Films with (001) faces: surface energy and mean nearest-neighbour distance

The values in this table are calculated surface energy and mean nearest-neighbour distance for 16 films with (001) faces, obtained with PBEsol as implemented in the unnamed plane-wave code.

| crystal | crystal structure | film | surface energy (J/m²) | mean nearest-neighbour distance (Å) |
|---|---|---|---|---|
| NiB(001) | Cmcm | 8.9 Å | 2.81 | 1.9264 |
| AlCo(001) | C2/m | 3.9 Å | 2.17 | 2.4215 |
| CoCu3(001) | Cmcm | 5.3 Å | 2.13 | 2.4089 |
| NiSi(001) | Pmmn | 4.7 Å | 1.94 | 2.3168 |
| PdSi(001) | Pnma | 9.1 Å | 1.81 | 2.4140 |
| RuP3(001) | P-1 | 3.6 Å | 1.54 | 2.2256 |
| SbO2(001) | C2/c | 6.5 Å | 1.24 | 1.9487 |
| Ag(001) | fcc | 10.1 Å | 1.10 | 2.8418 |
| LaAs2(001) | P2_1/c | 15.2 Å | 1.03 | 2.6617 |
| HfTiO4(001) | P-42_1m | 6.2 Å | 1.00 | 1.8452 |
| LaC2(001) | I4/mmm | 16.3 Å | 0.93 | 1.7163 |
| CuAgSn(001) | I4/mmm | 6.6 Å | 0.85 | 2.7658 |
| Bi2SO2(001) | Pnnm | 9.5 Å | 0.75 | 2.3261 |
| NiSbS(001) | P2_13 | 5.9 Å | 0.66 | 2.3174 |
| SnSe(001) | rock salt | 11.9 Å | 0.21 | 2.7537 |
| AgIO4(001) | I4_1/a | 11.7 Å | 0.21 | 1.9044 |

Within this table, the surface energy does not follow the mean nearest-neighbour distance in any clear way. Splitting the table gives a mean surface energy of 0.72 J/m² for the 3 crystals that contain silver and 1.40 J/m² for all others.